## Minimum direct gap and interlayer binding energy for a set of sheets that contain sulfur

This entry collects calculated values of the minimum direct gap and interlayer binding energy for 12 sheets that contain sulfur. All calculations were carried out in Quantum ESPRESSO at the PBE+D3(BJ) level.

```
crystal	form	minimum direct gap (eV)	binding energy of the two layers (J/m²)
BiSbTe2S	parallel, Te over Sb	0.68	0.387
GaInS2	parallel, S over In	1.47	0.291
Sb2TeSeS	turned 180°, Te over Sb	0.47	0.388
InS	turned 180°, S over S	1.58	0.180
Al2SeS	parallel, Se over S	2.50	0.192
GaInSeS	turned 180°, Se over a hollow	1.14	0.296
Ga2SeS	turned 180°, S over Se	1.88	0.199
Bi2Se2S	parallel, Se over S	0.56	0.388
Bi2S3	parallel, S over S	1.10	0.199
SnSeS	turned 180°, Se over Se	1.18	0.337
In2SeS	parallel, S over a hollow	1.22	0.296
BiSbS3	parallel, S over Bi	0.71	0.313
```

Among the crystals listed, Al2SeS has the largest minimum direct gap, at 2.50 eV, and Sb2TeSeS the smallest, at 0.47 eV. For most pairs of crystals in the table, the one with the higher interlayer binding energy has the smaller minimum direct gap. An exception is In2SeS compared with Bi2S3: its interlayer binding energy is higher, 0.296 J/m² against 0.199 J/m², yet its minimum direct gap, 1.22 eV, is larger than the 1.10 eV of Bi2S3. A mean minimum direct gap of 0.62 eV is found for the 3 entries that contain antimony, compared with 1.40 eV for the rest of the table.